**Point defects in crystals that contain manganese compared by maximum atomic spin moment, gap between filled and empty levels and distance to the site's neighbours**

This table covers 10 point defects in crystals that contain manganese. Their maximum atomic spin moment, gap between filled and empty levels and distance to the site's neighbours were calculated in the unnamed code at the PBE level.

```
crystal,crystal structure,defect,max. spin moment of an atom (μB),gap between filled and empty levels (eV),mean distance to neighbours (Å)
MnBr2,–,"25% Li, sheet",4.188,0.0,2.709
MnO2,P4_2nm,"H-doped, cell of 36 atoms",2.601,0.0,1.926
V2Mn2O7,C2/m,"In-doped, cell of 33 atoms",3.820,0.0,2.199
Ti2MnNiO6,R3,"Au-doped, cell of 40 atoms",3.738,0.0,2.522
Rb2MnS2,Ibam,"Cu-doped, cell of 30 atoms",4.041,0.0,2.412
TiMn2SnO6,R3,"In-doped, cell of 40 atoms",4.038,0.0,2.202
Mn5O8,C2/m,"Mo-doped, cell of 26 atoms",3.612,0.0,1.905
Ba2MnO3,C2/c,"Ga-doped, cell of 24 atoms",3.643,0.3,1.887
MnZnS2,Cm,"Mg-doped, cell of 32 atoms",3.907,1.3,2.449
Cs2MnTe2,C2/c,"Rb-doped, cell of 30 atoms",4.110,1.8,4.006
```

On the whole, entries whose maximum atomic spin moment is larger also show a larger distance to the site's neighbours. Despite a maximum atomic spin moment of 4.038 μB, larger than the 3.738 μB of Au-doped Ti2MnNiO6, In-doped TiMn2SnO6 has a distance to the site's neighbours of 2.202 Å, which is smaller than the 2.522 Å of Au-doped Ti2MnNiO6. Another exception is Ga-doped Ba2MnO3. Compared with H-doped MnO2, it has a larger maximum atomic spin moment, 3.643 μB against 2.601 μB, yet a distance to the site's neighbours that is smaller, 1.887 Å against 1.926 Å. Of all entries, MnBr2 with 25% Li has the largest maximum atomic spin moment, at 4.188 μB, and H-doped MnO2 the smallest, at 2.601 μB. Taken as a group, the 6 crystals that contain oxygen have a mean maximum atomic spin moment of 3.575 μB, while the others have one of 4.062 μB.